Calculations with Quantum ESPRESSO at the LDA+U level yielded the band gaps reported below for 11 crystals that contain oxygen. The crystal structures used in these calculations had previously been relaxed at the r2SCAN level. Unlike the other columns, the mean atomic mass was obtained from the formula rather than from the calculations.

| crystal | structure | mean atomic mass (u) | band gap (eV) |
|---|---|---|---|
| TiSiO4 | Cmmm | 23.3 | 1.407 |
| MgTi2O5 | Cmcm | 25.0 | 3.236 |
| TiO2 | rutile | 26.6 | 2.074 |
| TiO2 | P4_2/nmc | 26.6 | 2.886 |
| Zn2Al3InO8 | Cm | 32.5 | 2.491 |
| Y4HfSi3O14 | R-3m | 38.3 | 3.872 |
| Cs2BaV4O12 | P4/mmm | 42.0 | 2.737 |
| CaZrTiPbO6 | F-43m | 48.2 | 2.692 |
| Zn2CdO3 | Cmc2_1 | 48.5 | 0.489 |
| MgHf2O5 | Cmcm | 57.7 | 4.778 |
| Ti2SnPb3O9 | Pmm2 | 65.3 | 2.028 |

The band gap does not follow the mean atomic mass in any evident way across this set.